A table of mean nearest-neighbour distance and formation energy for crystals of space group Immm

The following table gives calculated values for the mean nearest-neighbour distance and formation energy of 7 crystals of space group Immm. The calculations were carried out in VASP with optB86b-vdW. Unlike the other columns, the mean atomic mass does not come from the calculations but from the formula of each crystal.

| crystal | mean nearest-neighbour distance (Å) | formation energy (eV/atom) | mean atomic mass (u) |
|---|---|---|---|
| SrMg2O3 | 2.128 | -2.9184 | 31 |
| CoNi2Si6 | 2.319 | -0.4130 | 38 |
| BaMg2O3 | 2.155 | -2.8823 | 39 |
| Ni2RuSi6 | 2.360 | -0.3562 | 43 |
| Ni2IrSi6 | 2.357 | -0.4099 | 53 |
| VNi2 | 2.503 | -0.2562 | 56 |
| Ni2Mo | 2.533 | -0.1027 | 71 |

Of the crystals in the table, Ni2Mo has the largest mean nearest-neighbour distance, 2.533 Å, and SrMg2O3 has the smallest, 2.128 Å. The order of the crystals by mean nearest-neighbour distance is identical to their order by formation energy.